### Calculated band gaps across crystals that contain oxygen

For 10 crystals that contain oxygen, we calculated band gaps with PBE as implemented in Elk 10.4.9, and the results are collected below. Before these calculations, the crystal structures were relaxed with a different method, LDA. Unlike the other columns, the mean atomic mass needs no calculation, since the formula fixes it.

| crystal | structure | band gap (eV) | mean atomic mass (u) |
|---|---|---|---|
| TiSnO4 | Cmmm | 1.9 | 38 |
| HfO2 | P2_1/c | 4.1 | 70 |
| BaZrO3 | cubic perovskite | 3.3 | 55 |
| SiO2 | P4_2/mnm | 5.7 | 20 |
| CuHgO2 | P3m1 | 0.0 | 74 |
| ZrTiO4 | P-4m2 | 2.5 | 34 |
| GeO2 | P4_2/mnm | 1.9 | 35 |
| HfO2 | I4_1/amd | 4.5 | 70 |
| SrO | P6_3/mmc | 2.8 | 52 |
| HfO2 | P4_2/nmc | 4.7 | 70 |

For these crystals, the mean atomic mass does not follow the band gap in any consistent way.